For this exercise we calculated the volume per atom, formation energy and minimum optical phonon frequency of 7 crystals that contain selenium with PET-MAD-S 1.6+D3(BJ), using UPET 0.3.1, and collected the results in the table. The mean atomic mass is included for comparison. It is taken from the formula and does not depend on the calculations.

| crystal | mean atomic mass (u) | volume per atom (Å³) | formation energy (eV/atom) | min. optical phonon at Γ (cm⁻¹) |
|---|---|---|---|---|
| Sn3Se2S4 (P3m1) | 71 | 23.89 | -0.5335 | 22.9 |
| Al4Se3S (P-6m2) | 47 | 24.07 | -0.8638 | 14.9 |
| AlGa2InSe4 (P3m1) | 75 | 25.54 | -0.6986 | 13.1 |
| Sb2TeSe2 (R3m) | 106 | 28.89 | -0.2485 | 47.8 |
| Bi4TeSe5 (Cm) | 136 | 29.78 | -0.4304 | 38.1 |
| ZnPb3SeS3 (Pm) | 108 | 30.31 | -0.6237 | -25.6 |
| ZnPbTeSe (R3m) | 120 | 31.85 | -0.4017 | 25.7 |

Of the crystals in the table, Sb2TeSe2 has the highest minimum optical phonon frequency, 47.8 cm⁻¹, and ZnPb3SeS3 has the lowest, -25.6 cm⁻¹. Crystals with a higher formation energy mostly have a higher minimum optical phonon frequency as well, although this is a tendency rather than a strict rule. The tendency does not hold for ZnPb3SeS3 and Al4Se3S. The formation energy of ZnPb3SeS3 is higher, -0.6237 eV/atom against -0.8638 eV/atom, but its minimum optical phonon frequency, -25.6 cm⁻¹, is lower than that of Al4Se3S, 14.9 cm⁻¹. Split the table into the 3 crystals that contain tellurium and the rest. The mean minimum optical phonon frequency is 37.2 cm⁻¹ in the first group and 6.3 cm⁻¹ in the second. The phonon frequencies listed here include negative numbers. These should be read as imaginary frequencies, which mean that this form of the structure is not stable. These results do not establish that each crystal can be made. Some of the structures here exist only on paper.